We calculated the minimum direct gap and mean nearest-neighbour distance of 6 sheets that contain antimony with PBE+D3(BJ), using Quantum ESPRESSO, and collect the values below.

```
crystal                       form  minimum direct gap (eV)  mean nearest-neighbour distance (Å)
BSb                   single layer                     0.32                                2.146
Sb2Te2Se      parallel, Te over Te                     0.40                                2.953
Sb2Te3     turned 180°, Te over Sb                     0.48                                3.027
GaSbTeSe2             single layer                     0.81                                2.763
BiSbTe3    turned 180°, Te over Te                     0.82                                3.050
SnBiSbTe4             single layer                     0.83                                3.069
```

SnBiSbTe4 reaches the largest minimum direct gap in the table (0.83 eV), while BSb has the smallest (0.32 eV). In most pairs of crystals, the one with the larger minimum direct gap also has the larger mean nearest-neighbour distance. Compare GaSbTeSe2 and Sb2Te2Se: the minimum direct gap is 0.81 eV for GaSbTeSe2 and 0.40 eV for Sb2Te2Se, while the mean nearest-neighbour distance is 2.763 Å and 2.953 Å. Against the tendency, the mean nearest-neighbour distance of GaSbTeSe2 is smaller.